**Films that contain tellurium: ionisation energy, electron affinity and band gap**

Below are the ionisation energy, electron affinity and band gap of 17 films that contain tellurium, each calculated with HSE06 using VASP 6.6.1. The geometries come from an earlier relaxation with PBE.

| crystal | crystal structure | film | ionisation energy (eV) | electron affinity (eV) | band gap (eV) |
|---|---|---|---|---|---|
| Hg3TeSeS(11-20) | P3m1 | 8.9 Å | 5.8 | 4.440 | 1.341 |
| TlSbTe2(11-20) | R-3m | 11.2 Å | 4.6 | 4.243 | 0.340 |
| In2TeC(11-20) | R3m | 8.0 Å | 5.3 | 4.109 | 1.143 |
| Ge3TeSeS(010) | Cm | 6.0 Å | 5.4 | 4.093 | 1.312 |
| GeTe(11-20) | – | 13 Å, Ge at the surface | 5.1 | 4.033 | 1.041 |
| ZnHgTeSe(11-20) | R3m | 6.6 Å | 5.8 | 3.947 | 1.862 |
| Ge2SnTe3(010) | Cm | 4.3 Å | 5.0 | 3.896 | 1.060 |
| ZnBe3Te2S2(11-20) | R3m | 5.8 Å | 6.2 | 3.778 | 2.399 |
| Hg2TeSe(11-20) | P3m1 | 4.6 Å | 5.9 | 3.690 | 2.164 |
| Al2TeC(11-20) | – | 7 Å, Te at the surface | 5.1 | 3.644 | 1.500 |
| Ge2PbTe3(11-20) | – | 13 Å, Pb at the surface | 4.4 | 3.576 | 0.862 |
| Zn3TeSeS(11-20) | P3m1 | 8.2 Å | 6.1 | 3.372 | 2.733 |
| SnPbTeS(010) | Cm | 4.4 Å | 5.1 | 3.288 | 1.808 |
| Ba2Te3(110) | I4_1md | 7.0 Å | 4.6 | 3.209 | 1.377 |
| Pb3TeSeS(11-20) | P3m1 | 4.4 Å | 5.3 | 3.090 | 2.184 |
| MgCdTe2(11-20) | R3m | 4.6 Å | 6.2 | 3.071 | 3.133 |
| ZnCdTe2(11-20) | P3m1 | 4.5 Å | 6.1 | 2.946 | 3.195 |

Where the electron affinity is larger, the band gap is usually smaller. ZnBe3Te2S2(11-20) and Ba2Te3(110) do not fit the tendency. With 3.778 eV against 3.209 eV, ZnBe3Te2S2(11-20) has the larger electron affinity, while its band gap of 2.399 eV is larger than the 1.377 eV of Ba2Te3(110).

Mean electron affinity: 3.318 eV for the 3 crystals that contain lead, 3.748 eV for all others. Of all entries, Hg3TeSeS(11-20) shows the largest electron affinity, 4.440 eV. At the other end is ZnCdTe2(11-20), with 2.946 eV.